Electron affinity, ionisation energy and minimum direct gap in films that contain aluminium

The table holds the electron affinity, ionisation energy and minimum direct gap of 12 films that contain aluminium. All values are my own calculations with r2SCAN, run in GPAW. The geometries come from an earlier relaxation with PBE.

| crystal | crystal structure | film | electron affinity (eV) | ionisation energy (eV) | minimum direct gap (eV) |
|---|---|---|---|---|---|
| AlGaAsN(11-20) | P3m1 | 7.2 Å | 4.50 | 5.248 | 0.8 |
| Al4GaP5(100) | I-4 | 4.4 Å | 5.06 | 5.981 | 0.9 |
| AlIn4As5(010) | Cm | 8.6 Å | 3.98 | 5.263 | 1.3 |
| Al2BiAs(11-20) | R3m | 8.6 Å | 3.93 | 4.914 | 1.4 |
| AlGa2SbAs2(11-20) | P3m1 | 8.3 Å | 3.97 | 5.172 | 1.6 |
| AlAs(110) | zinc blende | 18.2 Å | 4.32 | 5.620 | 1.9 |
| Al2Ga2InAs5(010) | Cm | 4.1 Å | 3.57 | 5.638 | 2.1 |
| AlP(11-20) | wurtzite | 11.7 Å | 3.84 | 6.043 | 2.2 |
| GaAlP2(11-20) | P3m1 | 9.7 Å | 3.92 | 5.900 | 2.3 |
| AlGa5N6(10-10) | P31m | 9.6 Å | 3.78 | 6.168 | 2.4 |
| AlGa2N3(010) | Imm2 | 9.5 Å | 3.69 | 6.116 | 2.6 |
| LiAlO2(11-20) | R-3m | 8.5 Å | 1.95 | 6.147 | 4.2 |

The minimum direct gap ranges from 0.8 eV for AlGaAsN(11-20) to 4.2 eV for LiAlO2(11-20). I see the minimum direct gap and the electron affinity moving in opposite directions in most cases: a crystal with a larger minimum direct gap usually has a smaller electron affinity. AlAs(110) does not fit this: its minimum direct gap is larger than that of Al2BiAs(11-20) (1.9 eV against 1.4 eV), yet its electron affinity is larger (4.32 eV against 3.93 eV). I get a mean minimum direct gap of 1.5 eV for the 6 crystals that contain arsenic and 2.4 eV for the remaining ones.